# Crystals that contain gold: density and formation energy

Below you find the density and formation energy of 16 crystals that contain gold. None of these values were measured. They were calculated with PBEsol in the unnamed plane-wave code.

| crystal | density (g/cm³) | formation energy (eV/atom) |
|---|---|---|
| AuPt (CsCl type) | 20.32 | 0.126 |
| CoAu4 (I4/m) | 17.72 | 0.157 |
| HfAu2 (I4/mmm) | 17.65 | -0.611 |
| TiAu4 (I4/m) | 16.80 | -0.333 |
| Th2Au3Pd (P-6m2) | 14.88 | -0.725 |
| CaAu5 (F-43m) | 14.80 | -0.404 |
| Ni3Au3Sn2 (Pm) | 13.31 | -0.091 |
| Cu3Au (Pmm2) | 12.43 | 0.011 |
| Zn2AgAu (Heusler) | 11.91 | -0.166 |
| CuAuPd2Sn2 (P-3m1) | 11.72 | -0.279 |
| InCu4Au (F-43m) | 11.35 | -0.029 |
| InAgAu2Sn2 (Immm) | 11.19 | -0.125 |
| LiAu2Sb2 (I4/mmm) | 8.77 | -0.059 |
| ZnAu2SnSe4 (Aem2) | 7.24 | -0.164 |
| RbAuTe2 (P6_3/mmc) | 6.92 | -0.248 |
| Ca6AuSiN2 (Fm-3m) | 3.80 | -0.754 |

We looked for a connection between the density and the formation energy. In this table, none is clearly visible. The density is highest for AuPt. Its value is 20.32 g/cm³. The density is lowest for Ca6AuSiN2. Its value is 3.80 g/cm³.